This brief covers 13 crystals of space group Pm that contain tin. For each, it gives band gap and density. The values come from PBEsol calculations run in Quantum ESPRESSO.

```
crystal,band gap (eV),density (g/cm³)
ZrTiSnPb3O9,2.6,8.4
Si2GeSnO8,2.3,5.6
Si2Ge3SnN8,2.2,4.9
SiGe4SnN8,1.9,5.1
ScZnAlSnN4,0.8,5.1
ZnAl2SnN4,0.8,5.1
NiCu2Sn,0.0,9.5
Cu3Ag3Sn2,0.0,9.7
InCuAgSn,0.0,8.8
In2Ag2Au3Sn3,0.0,10.6
NiAg4PdSn2,0.0,10.4
Ni2CuAg3Sn2,0.0,10.0
Ni4SiSn3,0.0,8.4
```

In2Ag2Au3Sn3 has the highest density in the table: 10.6 g/cm³. Si2Ge3SnN8 has the lowest: 4.9 g/cm³. The trend is negative. A larger band gap usually comes with a lower density. Not every pair fits. For ZrTiSnPb3O9, the band gap is 2.6 eV, larger than the 0.8 eV of ScZnAlSnN4. Its density of 8.4 g/cm³ is higher than the 5.1 g/cm³ of ScZnAlSnN4. Another departure involves Si2GeSnO8 and SiGe4SnN8. With 2.3 eV, Si2GeSnO8 exceeds the 1.9 eV of SiGe4SnN8 in band gap. The density of Si2GeSnO8 still does not follow. At 5.6 g/cm³, it is higher than the 5.1 g/cm³ of SiGe4SnN8. Split the table by whether the crystals contain nitrogen. The 4 that do average 5.0 g/cm³ in density. The rest average 9.0 g/cm³.